## Results for crystals that contain lithium: density and volume per atom

Calculations with PBE, performed in VASP, provide the density and volume per atom of the 9 crystals that contain lithium tabulated below. Mean atomic masses are also listed. They follow from the formula of each crystal rather than from the calculations.

```
crystal              mean atomic mass (u)  density (g/cm³)  volume per atom (Å³)
LiSn2 (cubic Laves)                  81.5            4.771                  28.4
LiGe2P3 (P-4m2)                      40.9            4.099                  16.6
LiH5 (Amm2)                           2.0            0.632                   5.2
LiSe4 (C2)                           64.6            4.234                  25.3
Li3Os (Cu3Au type)                   52.8            6.745                  13.0
Li4Si (Cmmm)                         11.2            1.028                  18.1
LiHf3As2 (P6/mmm)                   115.4            8.254                  23.2
LiCl (I4/mcm)                        21.2            1.563                  22.5
Li3YPdIr3 (R-3m)                     99.1           10.835                  15.2
```

The data suggest that mean atomic mass and density are linked, in the sense that a higher density is mostly found together with a higher mean atomic mass. Against this tendency, LiSn2 has a higher mean atomic mass than Li3Os (81.5 u and 52.8 u) but a lower density (4.771 g/cm³ and 6.745 g/cm³). Since density is mean atomic mass over volume per atom, heavier atoms can be outweighed by a larger volume per atom. This is the case for LiSn2, whose volume per atom of 28.4 Å³ exceeds the 13.0 Å³ of Li3Os, making LiSn2 the less dense of the two. Of all crystals listed, Li3YPdIr3 shows the highest density (10.835 g/cm³). At the other end of the range stands LiH5, with 0.632 g/cm³.